Crystals that contain selenium: minimum optical phonon frequency, maximum zone-centre phonon frequency without LO shift and density

This table holds minimum optical phonon frequency, maximum zone-centre phonon frequency without LO shift and density of 8 crystals that contain selenium. None of it is measured. I calculated everything with MACE-MPA-0+D3(BJ) in MACE 0.3.16. I took the mean atomic mass from the formula, not from the calculations.

| crystal | structure | min. optical phonon at Γ (cm⁻¹) | max. phonon at Γ, no LO shift (cm⁻¹) | mean atomic mass (u) | density (g/cm³) |
|---|---|---|---|---|---|
| MoTeSe | P6_3mc | 21.10 | 305 | 101 | 7.485 |
| Sb3AsTe5Se | Cm | -55.01 | 166 | 116 | 6.552 |
| ZnCdTeSe | R3m | 29.04 | 177 | 96 | 5.565 |
| Ga3In5Se8 | P3m1 | 11.90 | 275 | 88 | 5.233 |
| GaSe | R3m | 57.88 | 292 | 74 | 5.022 |
| Ba2SeS | P4/mmm | 57.68 | 149 | 96 | 4.653 |
| Cs5SeCl3 | P-62m | -28.75 | 183 | 94 | 2.843 |
| Ca3SiSe | Imma | -55.70 | 240 | 45 | 2.580 |

In this table the minimum optical phonon frequency does not follow the density in any clear way. The minimum optical phonon frequency is highest for GaSe, with 57.88 cm⁻¹, and lowest for Ca3SiSe, with -55.70 cm⁻¹. I report imaginary phonon frequencies as negative numbers here. Any such entry shows that the structure is not stable as given.